This entry collects ionisation energy and band gap for 10 films with (10-10) faces. None of the values is measured: I calculated all of them in GPAW with PBEsol+D3. Before these calculations I relaxed the crystal structures with a different method, PBEsol.

```
crystal          crystal structure                     film  ionisation energy (eV)  band gap (eV)
MgSe(10-10)               wurtzite                   14.6 Å                    6.24          2.545
Al5GaN6(10-10)                P31m                   14.1 Å                    5.92          2.987
ZnO(10-10)                       –    8 Å, O at the surface                    5.86          0.985
AlInO3(10-10)             P6_3/mmc                    8.5 Å                    5.86          1.378
Al4As3P(10-10)                   –   14 Å, P at the surface                    5.50          1.508
AlAs(10-10)                      –  14 Å, As at the surface                    5.36          1.404
Al4As3N(10-10)                   –   14 Å, N at the surface                    4.83          0.909
InSb(10-10)               wurtzite                   15.9 Å                    4.53          0.387
Al4SbAs3(10-10)                  –  14 Å, Sb at the surface                    4.50          0.652
Ge(10-10)                 P6_3/mmc         13.8 Å, H-capped                    4.16          0.425
```

No crystal here exceeds the ionisation energy of MgSe(10-10), which is 6.24 eV, and none falls below that of Ge(10-10), which is 4.16 eV. On the whole, the ionisation energy is higher where the band gap is larger. The tendency does not hold for AlAs(10-10) and ZnO(10-10): with 1.404 eV the band gap of AlAs(10-10) is larger than the 0.985 eV of ZnO(10-10), while the ionisation energy of AlAs(10-10), 5.36 eV, is lower than that of ZnO(10-10), 5.86 eV.